**Crystals that contain magnesium compared by effective hole mass, effective electron mass and band gap**

CP2K calculations with LDA gave the effective hole mass, effective electron mass and band gap of the 13 crystals that contain magnesium in the table. Before the property calculations, each structure was relaxed with PBEsol. Mean atomic masses come from the chemical formulas, not from the calculations.

```
crystal       structure  mean atomic mass (u)  hole mass (mₑ)  electron mass (mₑ)  band gap (eV)
Mg2GeS2O2            Cm                    31            0.56               0.264            0.9
MgZn6CdO8            Cm                    41            0.43               0.139            0.7
La2MgO4          I4/mmm                    52            1.80               0.468            2.3
Mg2Zn3SeS4          R3m                    45            0.39               0.164            1.5
CaMg2Sb2          P-3m1                    66            0.20               0.271            0.8
MgGeO3              R-3                    29            1.95               0.321            3.8
MgZnHgTe3          Imm2                   112            0.15               0.062            0.7
MgZn3Cd2O6           Cm                    45            0.30               0.103            0.4
CsMg2TlCl6        P-6m2                    60            1.63               0.522            4.2
Mg3Zn5O8             Cm                    33            0.67               0.218            1.4
MgZn7Cd2Te10         Pm                    99            0.23               0.078            0.9
Mg2Ge2N3Cl3          R3                    34            0.95               0.355            1.7
Mg3Hg3SeS5         P31m                    76            0.20               0.074            0.5
```

- The effective electron mass ranges from 0.062 mₑ for MgZnHgTe3 to 0.522 mₑ for CsMg2TlCl6.
- Sorting by effective electron mass roughly sorts by band gap as well, with larger band gaps mostly among crystals of larger effective electron mass.
- The tendency fails for CaMg2Sb2 compared with Mg2Zn3SeS4. Its effective electron mass is larger (0.271 mₑ against 0.164 mₑ), but its band gap is smaller (0.8 eV against 1.5 eV).